For 15 crystals of space group Amm2 that contain nitrogen, the Debye temperature and electron mean free path at 300 K were calculated with PBEsol using the unnamed code, and the results are collected below.

```
crystal,elastic Debye temperature (K),electron mean free path at 300 K (nm)
ZrTi3N2,647.30,5
TaW2CN2,586.45,5
VW2CN2,675.75,8
Ta2MoCN2,574.41,17
ZrHf3CN3,557.13,8
TiTa2N3,644.11,5
Ta2WN3,564.71,4
TiTaNbN3,703.73,6
HfTi3N2,560.13,6
V3CN2,828.08,8
ZrHfTi2N2,521.66,5
Ta2VCN2,581.18,10
Nb3CN2,673.28,9
NbW2CN2,630.16,6
Ta2NbCN2,562.00,9
```

The highest Debye temperature in the table belongs to V3CN2 (828.08 K), the lowest Debye temperature to ZrHfTi2N2 (521.66 K). No clear trend connects Debye temperature with electron mean free path at 300 K in this set.